We calculated the substitution energy and change in volume per atom for 11 cadmium-doped crystals, using PBEsol in the unnamed code, and collected the results in the table that follows.

| crystal | crystal structure | defect | substitution energy (eV) | change in volume (%) |
|---|---|---|---|---|
| Li2FeCoO4 | R-3m | Cd-doped, cell of 32 atoms | 4.274 | 5.0 |
| YGaO3 | Pnma | Cd-doped, cell of 40 atoms | 4.395 | 2.6 |
| HfO2 | P2_1/c | Cd-doped, cell of 24 atoms | 11.055 | 2.1 |
| TiZnO3 | R-3 | Cd-doped, cell of 40 atoms | 0.855 | 1.8 |
| Sc2O3 | C2/m | Cd-doped, cell of 45 atoms | 8.182 | 1.3 |
| PtSi | Pnma | Cd-doped, cell of 32 atoms | 0.527 | 1.3 |
| AlGa3As2P2 | Cm | Cd-doped, cell of 32 atoms | 1.370 | 1.1 |
| TiAu2 | I4/mmm | Cd-doped, cell of 27 atoms | 0.979 | 0.7 |
| Ti2InN | P6_3/mmc | Cd-doped, cell of 32 atoms | 0.199 | 0.1 |
| CuAgHgSiSe4 | I-4 | Cd-doped, cell of 32 atoms | −0.676 | −0.1 |
| In2SnTe | I-42d | Cd-doped, cell of 32 atoms | 0.399 | −0.4 |

The change in volume per atom and the substitution energy go the same way on the whole, in that the larger the one, the higher the other, as a rule rather than without fail. An exception is Cd-doped Li2FeCoO4: its change in volume per atom is larger than that of Cd-doped HfO2 (5.0 % against 2.1 %), yet its substitution energy is lower (4.274 eV against 11.055 eV). Comparing Cd-doped TiZnO3 with Cd-doped AlGa3As2P2 gives another case that breaks the pattern, since Cd-doped TiZnO3 has the larger change in volume per atom, 1.8 % compared with 1.1 %, and yet its substitution energy of 0.855 eV is lower than the 1.370 eV of Cd-doped AlGa3As2P2. If you run down the column, Cd-doped Li2FeCoO4 has the largest change in volume per atom at 5.0 %, and Cd-doped In2SnTe has the smallest at −0.4 %. Of the crystals here, 5 contain oxygen. Their mean change in volume per atom is 2.6 %, against 0.5 % for the others.